**Point defects in crystals that contain arsenic: distance to the site's neighbours and change in volume per atom**

We calculate the distance to the site's neighbours and change in volume per atom of 12 point defects in crystals that contain arsenic with r2SCAN, using VASP, and collect the results in the table below.

| crystal | crystal structure | defect | mean distance to neighbours (Å) | change in volume (%) |
|---|---|---|---|---|
| AlIn2As3 | I-4m2 | 16.7% Te | 2.85 | 6.6 |
| Ga3SbAs2 | P3m1 | 5.56% Sn | 2.72 | 2.2 |
| In4As3P | P-42m | Se-doped, +1.6% biaxial strain in the (001) plane, cell of 32 atoms | 2.79 | 1.3 |
| Al3Ga4As7 | R3m | Sn-doped, cell of 42 atoms | 2.57 | 1.2 |
| GaInSbAs | R3m | Sn-doped, cell of 28 atoms | 2.74 | 0.9 |
| Nb4AsP3 | C2 | 16.7% Si | 2.60 | 0.7 |
| Ga5InSb4As2 | P3m1 | S-doped, cell of 36 atoms | 2.58 | 0.3 |
| AlGaInAs3 | P3m1 | 25% Zn | 2.48 | -0.2 |
| Ga3In2As4P | R3m | Fe-doped, cell of 30 atoms | 2.44 | -0.3 |
| Al2SbAs | P3m1 | 4.17% Zn | 2.51 | -0.3 |
| Al4SbAsP2 | R3m | S-doped, cell of 32 atoms | 2.48 | -0.3 |
| Ga6SbAs5 | P31m | Be-doped, cell of 36 atoms | 2.31 | -1.6 |

The table shows a tendency for distance to the site's neighbours and change in volume per atom to rise together. One departure is seen for Nb4AsP3 with 16.7% Si, whose distance to the site's neighbours of 2.60 Å is larger than the 2.57 Å of Sn-doped Al3Ga4As7, while its change in volume per atom of 0.7 % is smaller than the 1.2 % of Sn-doped Al3Ga4As7. At the top of the range for change in volume per atom stands AlIn2As3 with 16.7% Te with 6.6 %. At the bottom stands Be-doped Ga6SbAs5 with -1.6 %.